Computed values for point defects in crystals that contain gallium: distance to the site's neighbours and change in volume per atom

The table lists the distance to the site's neighbours and change in volume per atom of 11 point defects in crystals that contain gallium. All values were calculated with SevenNet-0 in SevenNet 0.13.0.

| crystal | crystal structure | defect | mean distance to neighbours (Å) | change in volume (%) |
|---|---|---|---|---|
| GaIn6P7 | R3m | 16.7% Ge | 2.477 | -2.2 |
| LiGaAu | half-Heusler | 25% Cu | 2.632 | -1.8 |
| AlGaInBSb4 | Cm | Si-doped, cell of 32 atoms | 2.706 | -0.3 |
| Ga2Cu | P4/mmm | 12.5% Al | 2.696 | 0.0 |
| AlGa5As6 | P3m1 | Ge-doped, cell of 36 atoms | 2.518 | 0.2 |
| Ga5InN6 | P3m1 | C-doped, cell of 36 atoms | 1.982 | 0.6 |
| Ga2In4As3P3 | P3m1 | Se-doped, cell of 36 atoms | 2.681 | 0.7 |
| Sc2GaInN4 | I4/mmm | Cd-doped, cell of 32 atoms | 2.377 | 1.9 |
| Ga3Pt2 | P-3m1 | 11.1% Cd | 2.797 | 2.5 |
| GaIn4Te5 | R-3m | 20% Br | 3.254 | 3.3 |
| Mg2Al3GaO8 | C2/m | In-doped, cell of 28 atoms | 2.164 | 5.3 |

The distance to the site's neighbours and the change in volume per atom are not related in any clear way here. At the top of the range in distance to the site's neighbours stands GaIn4Te5 with 20% Br, with 3.254 Å. At the bottom stands C-doped Ga5InN6, with 1.982 Å.